## Computed formation energy and lattice parameter a of crystals with the rutile structure

Here we look at 8 crystals with the rutile structure. For each one the table gives formation energy and lattice parameter a, calculated with PBEsol using the unnamed plane-wave code.

```
crystal	formation energy (eV/atom)	a (Å)
OsSe2	0.0135	5.57
CoGe2	-0.1307	5.64
RuSe2	-0.1648	5.57
OsS2	-0.2840	5.28
IrO2	-0.8838	4.47
OsO2	-0.9816	4.45
HfO2	-3.5084	4.83
MgF2	-3.5363	4.64
```

The largest lattice parameter a in this set belongs to CoGe2, and the smallest lattice parameter a belongs to OsO2. Their values are 5.64 Å and 4.45 Å. For most crystals here, the lattice parameter a and the formation energy change in the same direction. A larger lattice parameter a usually comes with a higher formation energy. Not every pair fits. Compare HfO2 (lattice parameter a 4.83 Å, formation energy -3.5084 eV/atom) with IrO2 (lattice parameter a 4.47 Å, formation energy -0.8838 eV/atom). The lattice parameter a is larger for HfO2, and yet the formation energy is lower.